Crystals that contain molybdenum and their calculated formation energies

Calculations with PET-OMat-S in UPET give the formation energies listed below for 7 crystals that contain molybdenum. Unlike the other columns, the mean atomic mass is not calculated but taken from the formula.

| crystal | structure | formation energy (eV/atom) | mean atomic mass (u) |
|---|---|---|---|
| HfTa2W2MoC6 | Pm | -0.300 | 89.7 |
| Ta2W2MoN5 | C2 | -0.663 | 89.6 |
| Hf3MoN4 | Imm2 | -1.390 | 85.9 |
| Ti2V3Mo3 | Pmm2 | -0.050 | 67.1 |
| TiNb3Mo2C3 | P3m1 | -0.426 | 61.6 |
| MoC | P6_3/mmc | -0.123 | 54.0 |
| Sc3MoN | Pm-3m | -0.545 | 49.0 |

Among these crystals, the formation energy of Ti2V3Mo3 is the highest, at -0.050 eV/atom. That of Hf3MoN4 is the lowest, at -1.390 eV/atom. There is no clear tendency linking the formation energy to the mean atomic mass here. Among the crystals listed, 3 contain nitrogen. Their mean formation energy is -0.866 eV/atom, compared with -0.225 eV/atom for the rest.